# Calculated values of band gap and effective electron mass for sheets that contain tellurium

We calculate the band gap and effective electron mass of 6 sheets that contain tellurium with rVV10 in VASP 6.6.1, and the table below gives the results.

```json
[
  {"crystal": "Bi2Te3", "form": "2 layers", "band gap (eV)": 0.44, "electron mass (mₑ)": 0.074},
  {"crystal": "SnBiSbTe4", "form": "single layer", "band gap (eV)": 0.69, "electron mass (mₑ)": 0.101},
  {"crystal": "WTe2", "form": "single layer", "band gap (eV)": 1.02, "electron mass (mₑ)": 0.316},
  {"crystal": "YSiTe3", "form": "3 layers", "band gap (eV)": 0.77, "electron mass (mₑ)": 0.338},
  {"crystal": "MoTeS", "form": "3 layers", "band gap (eV)": 0.45, "electron mass (mₑ)": 0.743},
  {"crystal": "PdPtTe4O10", "form": "2 layers", "band gap (eV)": 0.46, "electron mass (mₑ)": 1.021}
]
```

In this table, effective electron mass and band gap show no clear relation. The effective electron mass ranges from 0.074 mₑ for Bi2Te3 to 1.021 mₑ for PdPtTe4O10.